Films with (11-20) faces: computed ionisation energy, electron affinity and band gap

Below are the ionisation energy, electron affinity and band gap of 9 films with (11-20) faces. These were computed, not measured. We used LDA as run in CP2K 2026.2. The crystal structures had been relaxed with PBEsol before these calculations.

```
crystal           crystal structure    film  ionisation energy (eV)  electron affinity (eV)  band gap (eV)
MgZnSe2(11-20)                  R3m  10.2 Å                   5.949                     3.9            2.0
AlGa4P2N3(11-20)                R3m   6.8 Å                   5.493                     4.2            1.2
Ga5As2P3(11-20)                 R3m   7.8 Å                   5.271                     4.3            1.0
In3AsP2(11-20)                 P3m1  10.5 Å                   5.192                     4.3            0.9
Al4AsP3(11-20)                  R3m   9.8 Å                   5.684                     4.8            0.8
CuH(11-20)                 wurtzite   7.1 Å                   4.860                     4.1            0.7
GaInAsN(11-20)                 P3m1   7.5 Å                   5.229                     4.7            0.5
ZnGeN2(11-20)                   R3m   9.5 Å                   5.681                     5.4            0.3
Ga4InAs5(11-20)                 R3m   6.1 Å                   5.061                     4.8            0.2
```

The electron affinity was largest for ZnGeN2(11-20) (5.4 eV) and smallest for MgZnSe2(11-20) (3.9 eV). We saw a tendency in the table. Where the band gap was larger, the electron affinity was mostly smaller. The tendency failed for Ga5As2P3(11-20) and CuH(11-20). Ga5As2P3(11-20) had a larger band gap (1.0 eV against 0.7 eV). But its electron affinity of 4.3 eV was larger than the 4.1 eV of CuH(11-20). The mean electron affinity was 4.8 eV for the 3 crystals that contain nitrogen. It was 4.4 eV for all other crystals.